The following table presents calculated values of the Debye temperature and elastic constant C11 for 18 crystals that contain tin. The calculations were performed in SevenNet 0.13.0 with SevenNet-0.

```
crystal     structure  elastic Debye temperature (K)  C11 (GPa)
Si5SnC6          P3m1                         745.14        318
Mg4SiSnO8       F-43m                         626.85        216
Zn2SiSnO6          R3                         594.37        358
SrTi2SnO6       Fm-3m                         583.78        287
GeSn2N4           R3m                         470.87        278
HfZn2SnO6          R3                         447.12        286
MgZnSn2O6          R3                         430.25        255
BaHfSnPbO6     P4/mmm                         423.61        280
V6AlSn           Pm-3                         365.71        199
Cd2GeSnO6          R3                         353.15        246
Zr2SnC       P6_3/mmc                         314.22        171
Si7Ge3Sn2        P3m1                         306.22         98
CdSnS3            R32                         204.87         98
Zn2GeSnAs4        I-4                         195.16         66
SrSn3Te4        Pm-3m                         185.34         94
NiPdSn2         P-3m1                         178.53        117
SnPb6Te7          R-3                         169.80         66
PdRuSn8         I-4c2                         134.42         80
```

Among these crystals, the Debye temperature is highest for Si5SnC6 (745.14 K) and lowest for PdRuSn8 (134.42 K). A tendency can be observed for the elastic constant C11 to be higher in crystals whose Debye temperature is higher, though not without exceptions. Mg4SiSnO8 departs from this tendency: its Debye temperature is higher than that of HfZn2SnO6 (626.85 K against 447.12 K), yet its elastic constant C11 is lower (216 GPa against 286 GPa). A mean Debye temperature of 568.14 K is found for the 4 crystals that contain silicon, compared with 318.35 K for the rest of the table.